### Reading a table of distance to the site's neighbours, substitution energy and change in volume per atom for silver-doped crystals

Here we look at 10 silver-doped crystals. For each one, the distance to the site's neighbours, substitution energy and change in volume per atom were computed with PET-MAD-S 1.6, using UPET, and the results are collected in the table.

```
crystal	crystal structure	defect	mean distance to neighbours (Å)	substitution energy (eV)	change in volume (%)
Ti4O5	I4/m	Ag-doped, cell of 36 atoms	2.3262	4.24	2.87
ZnAl4Ni	I422	Ag-doped, cell of 24 atoms	2.5880	0.59	1.66
TaCo2Ir	P4/mmm	Ag-doped, cell of 32 atoms	2.6602	2.12	0.40
Al3Pd2	C2/m	Ag-doped, −1.5% biaxial strain in the (11-20) plane, cell of 30 atoms	2.7156	1.91	0.48
VIr3	I4/mmm	Ag-doped, cell of 32 atoms	2.7558	1.57	0.53
NaAu2	cubic Laves	Ag-doped, cell of 24 atoms	2.7646	0.31	0.01
Li7Mg	P-6m2	Ag-doped, cell of 48 atoms	2.9459	-0.35	-2.15
Mg5Zn	P2/m	Ag-doped, cell of 24 atoms	3.0503	-0.21	0.13
YCu	CsCl type	Ag-doped, cell of 32 atoms	3.0636	-0.09	0.97
LaAu	Cmcm	Ag-doped, −0.5% biaxial strain in the (001) plane, cell of 24 atoms	3.1744	1.22	0.23
```

In this table, distance to the site's neighbours and substitution energy tend to pull against each other, with a larger distance to the site's neighbours in most cases pairing with a lower substitution energy. Ag-doped LaAu and Ag-doped Li7Mg run against this tendency. Ag-doped LaAu has the larger distance to the site's neighbours of the two (3.1744 Å and 2.9459 Å), while its substitution energy is higher (1.22 eV and −0.35 eV). Ag-doped Al3Pd2 and Ag-doped ZnAl4Ni break the trend as well: Ag-doped Al3Pd2 has the larger distance to the site's neighbours (2.7156 Å against 2.5880 Å), yet its substitution energy of 1.91 eV is higher than the 0.59 eV of Ag-doped ZnAl4Ni. Start by finding the ends of the range. Ag-doped Ti4O5 has the highest substitution energy in the table, 4.24 eV, and Ag-doped Li7Mg has the lowest substitution energy, −0.35 eV.

Each defect is neutral, and its energy is for atoms exchanged with the pure elements.